### Minimum direct gap and electron affinity of films with (100) faces, calculated

Calculated values of minimum direct gap and electron affinity follow for 7 films with (100) faces. Method: revPBE. Program: GPAW 26.7.0. The crystal structures were relaxed beforehand with PBE.

```
crystal	crystal structure	film	minimum direct gap (eV)	electron affinity (eV)
AlGa2P2N(100)	Imm2	7.3 Å	0.5	4.49
Ga4AsP2N(100)	–	8 Å, N at the surface	1.4	3.89
GeO2(100)	rutile	15.6 Å	1.7	6.45
AlGa4P5(100)	Imm2	3.9 Å	2.1	3.56
Ta2O5(100)	Pmmn	9.7 Å	2.2	3.93
HfO2(100)	Pca2_1	7.9 Å	4.2	2.72
YClO(100)	P4/nmm	9.8 Å	4.6	1.57
```

The minimum direct gap ranges from 0.5 eV for AlGa2P2N(100) to 4.6 eV for YClO(100). In most cases, a larger minimum direct gap goes with a smaller electron affinity. The trend fails for GeO2(100) and AlGa2P2N(100). Of the two, GeO2(100) has the larger minimum direct gap, at 1.7 eV against 0.5 eV. Yet its electron affinity of 6.45 eV is larger than the 4.49 eV of AlGa2P2N(100). Mean minimum direct gap: 3.2 eV for the 4 crystals that contain oxygen, 1.3 eV for the rest.